### Crystals of space group P-6m2: calculated density of states near the Fermi level and volume per atom

Listed below are the calculated density of states near the Fermi level and volume per atom of 13 crystals of space group P-6m2. All values come from PBEsol calculations carried out in Quantum ESPRESSO.

```
crystal    DOS within 0.2 eV of the Fermi level (states/eV per atom)  volume per atom (Å³)
Li2ZrMoO4                                                      0.644                   9.8
ZrTa4N5                                                        0.220                  10.9
Zr3MoN4                                                        0.547                  11.2
Zr2HfNbN4                                                      0.357                  11.3
Ti4AlCoN2                                                      0.726                  12.1
LiTaNCl                                                        0.525                  13.2
Ti4AlSnC2                                                      0.352                  14.1
Mg2MoIN2                                                       0.448                  15.3
Ti7V                                                           1.348                  16.3
Ge3C                                                           0.219                  17.3
Ga5Hg                                                          0.354                  18.9
BaAgAs                                                         0.120                  27.0
La2Y2Si3                                                       0.983                  30.4
```

- The largest volume per atom in the table belongs to La2Y2Si3, at 30.4 Å³, and the smallest to Li2ZrMoO4, at 9.8 Å³.
- The density of states near the Fermi level and the volume per atom show no clear relation in this table.
- Among the crystals listed, 4 contain zirconium. Their mean volume per atom is 10.8 Å³, compared with 18.3 Å³ for the rest.